This data set contains 11 crystals that contain oxygen. For each, VASP with PBEsol (shifted to the HSE06 gap) provides the calculated onset of strong absorption and reflectance at 589 nm.

\begin{tabular}{lrrr}
\hline
crystal & structure & onset of absorption above 10 per μm (eV) & reflectance at 589 nm (\%) \\
\hline
Lu2NbVO8 & C2 & 4.60 & 15.6 \\
LaGaO3 & cubic perovskite & 5.62 & 14.0 \\
LaAl2BiO6 & P-3m1 & 5.07 & 13.2 \\
ZrMo2O8 & C2/m & 4.53 & 13.1 \\
ZrWMoO8 & Cm & 4.61 & 12.5 \\
LaLu2YO6 & Pmn2\_1 & 6.61 & 12.0 \\
LaLuO3 & Pnma & 6.81 & 11.9 \\
LaLu4Y3O12 & Pm & 6.68 & 11.8 \\
LuYO3 & Pnma & 6.96 & 11.6 \\
LaScAl2O6 & P-3m1 & 5.64 & 11.0 \\
LaLuAl2O6 & P-3m1 & 6.16 & 10.2 \\
\hline
\end{tabular}

Lu2NbVO8 has the highest reflectance at 589 nm in the table, at 15.6 %, and LaLuAl2O6 has the lowest, at 10.2 %. Crystals with a higher onset of strong absorption mostly have a lower reflectance at 589 nm. The tendency does not hold for LaLuO3 and LaScAl2O6. Although LaLuO3 has a higher onset of strong absorption (6.81 eV, against 5.64 eV for LaScAl2O6), its reflectance at 589 nm of 11.9 % is higher than the 11.0 % of LaScAl2O6. The mean reflectance at 589 nm is 11.5 % among the 3 crystals that contain aluminium and 12.8 % among the others. LaGaO3 and LaScAl2O6 match closely in onset of strong absorption (5.62 eV against 5.64 eV) and still differ clearly in reflectance at 589 nm (14.0 % against 11.0 %).